**On the density of states near the Fermi level and maximum atomic spin moment of point defects in crystals that contain phosphorus**

Calculations with PBE in GPAW gave the density of states near the Fermi level and maximum atomic spin moment listed here for 7 point defects in crystals that contain phosphorus.

| crystal | crystal structure | defect | DOS within 0.4 eV of the Fermi level (states/eV per atom) | max. spin moment of an atom (μB) |
|---|---|---|---|---|
| MnPTe3 | – | Ge-doped, sheet, cell of 30 atoms | 0.48 | 3.767 |
| Mn2P | P-62m | 16.7% Se | 0.84 | 2.708 |
| TiMnP2 | P-3m1 | 12.5% Se | 0.72 | 2.436 |
| Fe2P | P4/nmm | 12.5% Mn | 0.96 | 2.434 |
| FeNiP | P-62m | Ni-on-P antisite (next to 6 Fe and 3 Ni), cell of 27 atoms | 0.77 | 2.181 |
| NaMnP | P4/nmm | 25% S | 0.58 | 1.608 |
| CaCo2P2 | I4/mmm | Ca vacancy, cell of 24 atoms | 0.63 | 0.525 |

At the top of the range in density of states near the Fermi level stood Fe2P with 12.5% Mn with 0.96 states/eV per atom, and at the bottom Ge-doped MnPTe3 with 0.48 states/eV per atom. In this set, the density of states near the Fermi level did not follow the maximum atomic spin moment in any recognisable pattern. Although TiMnP2 with 12.5% Se and Fe2P with 12.5% Mn were nearly equal in maximum atomic spin moment (2.436 μB, 2.434 μB), the density of states near the Fermi level was 0.72 states/eV per atom for TiMnP2 with 12.5% Se and 0.96 states/eV per atom for Fe2P with 12.5% Mn.